The table below lists the formation energy and Fermi velocity of 8 crystals of two elements, calculated with LDA in CP2K 2026.2.

| crystal | formation energy (eV/atom) | mean Fermi velocity (×10⁵ m/s) |
|---|---|---|
| ScSe (wurtzite) | -1.251 | 1.467 |
| CuS (wurtzite) | -0.334 | 4.761 |
| TiAl3 (P4/mmm) | -0.194 | 3.897 |
| CuI2 (P4/mmm) | -0.170 | 5.789 |
| MgSc (CsCl type) | -0.018 | 3.052 |
| NiMo (P4/mmm) | -0.015 | 4.072 |
| Si2Sn (antifluorite) | 0.783 | 11.303 |
| Sn2C (antifluorite) | 1.629 | 7.974 |

There was a general trend in the table for the formation energy to be higher when the Fermi velocity was higher. An exception to this was found in CuS compared with MgSc: 4.761 ×10⁵ m/s against 3.052 ×10⁵ m/s for the Fermi velocity, which is higher for CuS, but -0.334 eV/atom against -0.018 eV/atom for the formation energy, which is lower for CuS. Another case that did not fit was CuI2 compared with NiMo. With 5.789 ×10⁵ m/s, CuI2 had the higher Fermi velocity of the two (NiMo: 4.072 ×10⁵ m/s). Its formation energy, however, was lower, with -0.170 eV/atom for CuI2 and -0.015 eV/atom for NiMo. The Fermi velocity ranged from 1.467 ×10⁵ m/s for ScSe to 11.303 ×10⁵ m/s for Si2Sn.